# Calculated density, band gap and volume per atom of crystals of space group Pnma that contain chlorine

Below are the density, band gap and volume per atom of 6 crystals of space group Pnma that contain chlorine. These were computed, not measured. We used PBEsol as run in VASP 6.6.1. The mean atomic mass came from the formula alone, not from the calculations.

| crystal | density (g/cm³) | band gap (eV) | mean atomic mass (u) | volume per atom (Å³) |
|---|---|---|---|---|
| KFeCl3 | 2.990 | 0.000 | 40.26 | 22.4 |
| BiSeCl | 6.453 | 1.638 | 107.80 | 27.7 |
| PbCl2 | 6.026 | 3.752 | 92.70 | 25.5 |
| CaCl2 | 2.748 | 4.996 | 36.99 | 22.4 |
| Li2HClO | 1.523 | 5.162 | 13.27 | 14.5 |
| CsClO3 | 3.256 | 5.557 | 43.27 | 22.1 |

Band gap and volume per atom tended to move in opposite directions. A larger band gap usually came with a smaller volume per atom. The tendency failed for PbCl2 and KFeCl3. PbCl2 had a larger band gap (3.752 eV against 0.000 eV). But its volume per atom of 25.5 Å³ was larger than the 22.4 Å³ of KFeCl3. The largest band gap belonged to CsClO3. It came to 5.557 eV. The smallest belonged to KFeCl3, at 0.000 eV.